**Computed lattice parameter a and minimum optical phonon frequency of crystals of space group P3m1 that contain sulfur**

Given below: lattice parameter a and minimum optical phonon frequency of 15 crystals of space group P3m1 that contain sulfur. All values were calculated with PBE, using VASP 6.6.1.

```
crystal     a (Å)  min. optical phonon at Γ (cm⁻¹)
SnPb2SeS2   4.261                             10.9
LaInS3      4.108                             11.1
CaZn2HgS4   4.056                             12.3
Be2Hg2SeS3  3.848                             17.6
Be3HgSeS3   3.620                             22.7
Pb3TeSeS    4.427                             22.9
ZnHg2SeS2   4.157                             23.7
Cd4SeS3     4.242                             29.5
Zn2BeHgS4   3.819                             34.0
Zn4TeSe2S   4.082                             36.2
Mg2ZnCdS4   4.030                             38.0
Pb2SeS      5.121                             39.9
LaLuS3      4.473                             64.0
MgCdS2      4.123                             64.6
ScCuS2      3.755                             95.2
```

Range of the minimum optical phonon frequency: from 10.9 cm⁻¹ for SnPb2SeS2 to 95.2 cm⁻¹ for ScCuS2. There is no clear relation between the lattice parameter a and the minimum optical phonon frequency of these crystals. ZnHg2SeS2 and MgCdS2: lattice parameter a 4.157 Å and 4.123 Å, minimum optical phonon frequency 23.7 cm⁻¹ and 64.6 cm⁻¹. Almost equal in the one, clearly apart in the other.